**Maximum shift of a host atom, gap between filled and empty levels and defect formation energy of point defects in crystals that contain selenium from calculation**

The following table summarizes the maximum shift of a host atom, gap between filled and empty levels and defect formation energy calculated for 13 point defects in crystals that contain selenium, where every calculation used rVV10 in the unnamed code.

| crystal | crystal structure | defect | max. shift of a host atom (Å) | gap between filled and empty levels (eV) | defect formation energy (eV) |
|---|---|---|---|---|---|
| GaInSeS | P-6m2 | In-on-Ga antisite, cell of 32 atoms | 0.168 | 0.310 | 0.271 |
| W4Te3Se5 | Cm | Se-on-W antisite (site 3 of 4), cell of 24 atoms | 0.627 | 0.000 | 2.869 |
| Ge3SnSe3S | Pm | Sn-on-Se antisite (next to 3 Ge), cell of 32 atoms | 0.281 | 0.088 | 1.974 |
| GeSb2Te2Se2 | R3m | Se vacancy (6-fold site), cell of 27 atoms | 0.127 | 0.058 | 1.685 |
| WMoSe2S2 | P3m1 | S vacancy (next to 3 W), −1.5% biaxial strain in the (0001) plane, cell of 23 atoms | 0.071 | 0.663 | 2.910 |
| GeBi3SbSe7 | P3m1 | Sb interstitial, cell of 37 atoms | 0.835 | 0.000 | 2.390 |
| GeSnTeSe | Pm | Se-on-Ge antisite (next to 1 Se and 2 Te), cell of 32 atoms | 0.602 | 0.168 | 1.081 |
| WTeSe | P6_3mc | W-on-Te antisite, cell of 24 atoms | 0.256 | 0.000 | 4.383 |
| W4Te7Se | Cm | Se-on-Te antisite (site 3 of 7), cell of 24 atoms | 0.060 | 0.703 | -0.572 |
| Ga4TeSe3 | P3m1 | Ga vacancy (site 1 of 4), cell of 31 atoms | 0.779 | 0.000 | 2.461 |
| GeSe | Pnma | Ge interstitial, cell of 33 atoms | 0.617 | 0.000 | 2.390 |
| ZrSnSe2S2 | P3m1 | Sn-on-Se antisite (next to 3 Sn), cell of 24 atoms | 0.122 | 0.000 | 1.177 |
| Ge3SnTeSe3 | Pm | Sn-on-Ge antisite (site 2 of 3), cell of 32 atoms | 0.123 | 0.295 | -0.266 |

The Sn-on-Se antisite in ZrSnSe2S2 and the Sn-on-Ge antisite in Ge3SnTeSe3 are almost equal in maximum shift of a host atom, at 0.122 Å and 0.123 Å, but their gaps between filled and empty levels of 0.000 eV and 0.295 eV are clearly distinct. Across the table, the gap between filled and empty levels generally runs opposite to the maximum shift of a host atom: where the maximum shift of a host atom is larger, the gap between filled and empty levels is usually smaller. For the Se-on-Ge antisite in GeSnTeSe and the Sn-on-Se antisite in ZrSnSe2S2 the tendency does not hold. With 0.602 Å, the maximum shift of a host atom of the Se-on-Ge antisite in GeSnTeSe is larger than the 0.122 Å of the Sn-on-Se antisite in ZrSnSe2S2, yet its gap between filled and empty levels, 0.168 eV, is larger than 0.000 eV. The 4 crystals that contain tungsten have a mean gap between filled and empty levels of 0.342 eV, while the remaining ones average 0.102 eV. Defect energies are for neutral defects and for atoms exchanged with the pure elements.